# Table of gap between filled and empty levels and maximum atomic spin moment for point defects in crystals that contain iodine

Below you find the gap between filled and empty levels and maximum atomic spin moment of 12 point defects in crystals that contain iodine. None of these values were measured. They were calculated with r2SCAN in VASP. Keep in mind how the structures were prepared. They were relaxed earlier with PBEsol.

```
crystal       crystal structure                                                              defect  gap between filled and empty levels (eV)  max. spin moment of an atom (μB)
RbPb2I5                  I4/mcm                                                              10% Se                                     0.606                             0.483
Na3Ca2LiI2N2               Fmmm                                          Sb-doped, cell of 30 atoms                                     0.409                             0.189
Rb2ICl                   P4/mmm                                          Se-doped, cell of 32 atoms                                     1.045                             0.472
SrLi4Se2I2               P4/mmm                           I vacancy (8-fold site), cell of 35 atoms                                     0.321                             0.009
BaI2                      P-62m                                                            16.7% Te                                     0.571                             0.430
CrH12IN4Cl2                C2/m                                  I-on-Cl antisite, cell of 40 atoms                                     2.632                             2.954
CsI                   rock salt                                        Cs vacancy, cell of 31 atoms                                     0.000                             0.082
Cs2Mg2I3Br3               P-6m2                                          Ag-doped, cell of 30 atoms                                     0.000                             0.188
CsKIBr                     Pmm2  K vacancy, +1% biaxial strain in the (100) plane, cell of 31 atoms                                     0.000                             0.083
CsGeIBr2                   Amm2                                         I vacancy, cell of 29 atoms                                     0.000                             0.202
CsRbAg4I6                  Amm2                                                            16.7% Te                                     0.490                             0.396
RbKIBr                   P4/mmm                                         I vacancy, cell of 31 atoms                                     0.534                             0.010
```

Now compare the gap between filled and empty levels with the maximum atomic spin moment. Crystals with a larger gap between filled and empty levels mostly have a larger maximum atomic spin moment as well. This is a tendency, not a strict rule. Here is one exception. The gap between filled and empty levels of the I vacancy in RbKIBr is 0.534 eV, and that of the I vacancy in CsGeIBr2 is 0.000 eV. So the I vacancy in RbKIBr has the larger gap between filled and empty levels. But the maximum atomic spin moment of the I vacancy in RbKIBr is smaller: 0.010 μB, compared with 0.202 μB for the I vacancy in CsGeIBr2. Some crystals contain caesium. There are 5 of them. On average, their gap between filled and empty levels is 0.098 eV. For the others, the average is 0.874 eV.